## Table of band gap, mean nearest-neighbour distance, formation energy and lattice parameter c for crystals of space group I-42d

The table lists the calculated band gap, mean nearest-neighbour distance, formation energy and lattice parameter c of 7 crystals of space group I-42d. All values were obtained with PBE+D3(BJ) in CP2K.

```
crystal	band gap (eV)	mean nearest-neighbour distance (Å)	formation energy (eV/atom)	c (Å)
MgSiN2	3.656	1.840	-1.2612	7.99
MgGeAs2	0.625	2.491	-0.2100	11.14
CdGeAs2	0.000	2.507	-0.0436	11.34
ZnSnAs2	0.000	2.511	-0.1270	11.83
ZnCdTe2	0.981	2.699	-0.3782	12.56
GaInSb2	0.000	2.713	-0.0852	12.66
InAlSb2	0.571	2.711	-0.0810	12.68
```

For the 3 crystals that contain arsenic, the mean band gap is 0.208 eV. The remaining entries average 1.302 eV. In most cases, a higher formation energy goes with a smaller band gap. The tendency does not hold for InAlSb2 compared with ZnSnAs2. Although the formation energy of InAlSb2 is higher, at -0.0810 eV/atom against -0.1270 eV/atom, its band gap of 0.571 eV is larger than the 0.000 eV of ZnSnAs2.